### Data brief on crystals of space group C2: bulk modulus, mean nearest-neighbour distance and shear modulus

I ran SevenNet-0 calculations in SevenNet on 15 crystals of space group C2, and the table below collects their bulk modulus, mean nearest-neighbour distance and shear modulus. Mean atomic masses come from the chemical formulas and are not part of the computed results.

```
crystal        mean atomic mass (u)  bulk modulus (GPa)  mean nearest-neighbour distance (Å)  shear modulus (GPa)
Ni2Pt2RhRu                    118.6              255.50                                2.615                58.11
CoNiCuRh                       71.0              203.85                                2.495                59.92
HfCoNiSi2                      70.5              175.24                                2.368                45.34
Ta2Si3Ge                       86.5              160.60                                2.614                61.54
YScTaNbO8                      44.6              146.18                                1.970                56.17
Si3GeC2                        30.2              144.33                                1.978                50.10
LuYSi2O7                       39.3              141.70                                1.751                59.73
In4N3F3                        55.8              106.44                                2.184                40.08
Al8Cu3Ir                       49.9               94.91                                2.520                 5.96
Al8Cu3Rh                       42.5               93.87                                2.517                 5.90
Zn5Te2S3                       67.8               56.90                                2.435                17.84
Ga2CuAgTe2Se2                  90.5               45.28                                2.535                12.14
Mg10GeBi                       43.7               38.24                                3.094                 7.00
Li2Ga2Se3S                     52.8               33.29                                2.404                15.98
GeSn3F8                        48.4                7.05                                2.073                 5.39
```

The highest bulk modulus in the table belongs to Ni2Pt2RhRu, at 255.50 GPa, and the lowest to GeSn3F8, at 7.05 GPa. On the whole, the bulk modulus follows the shear modulus: a higher shear modulus mostly comes with a higher bulk modulus. Compare LuYSi2O7 with HfCoNiSi2: LuYSi2O7 has the higher shear modulus (59.73 GPa versus 45.34 GPa), but a bulk modulus (141.70 GPa) that is lower than that of HfCoNiSi2 (175.24 GPa).